Comparing density and volume per atom across crystals of space group R3m

The table below lists the density and volume per atom of 17 crystals of space group R3m, and every value in it was calculated with GFN1-xTB in tblite.

| crystal | density (g/cm³) | volume per atom (Å³) |
|---|---|---|
| HfTi4CN4 | 7.561 | 9.62 |
| Ti3V2CN4 | 6.086 | 8.55 |
| TiVCN | 5.928 | 8.74 |
| GaB3As4 | 5.390 | 15.48 |
| Si2Ge3Sn5 | 5.111 | 28.19 |
| In5SbAsP3 | 5.093 | 28.16 |
| Ga3BAs4 | 5.080 | 21.23 |
| In4AsP3 | 4.834 | 26.93 |
| In7AsP6 | 4.711 | 26.80 |
| AlIn6As2P5 | 4.670 | 25.92 |
| Si2Ge5Sn | 4.534 | 24.63 |
| Al2Ga5As6P | 4.524 | 23.15 |
| AlIn4P4N | 4.360 | 23.77 |
| GaB4N5 | 4.355 | 6.98 |
| AlIn2As2P5 | 4.244 | 21.96 |
| Si3Ge4Sn | 4.228 | 24.23 |
| Al2GaInBP5 | 3.247 | 20.67 |

If we sort the table by volume per atom, Si2Ge3Sn5 comes out on top with 28.19 Å³, and GaB4N5 sits at the bottom with 6.98 Å³. It is worth checking whether the volume per atom and the density are related, but in this table there is no clear connection between them. Throughout this example we use the fact that density is the mean atomic mass divided by the volume per atom. When the mass is in u and the volume in Å³, a factor of 1.6605 converts the result to g/cm³. Among the crystals listed, 3 contain titanium. Their volume per atom averages 8.97 Å³, compared with 22.72 Å³ for the others.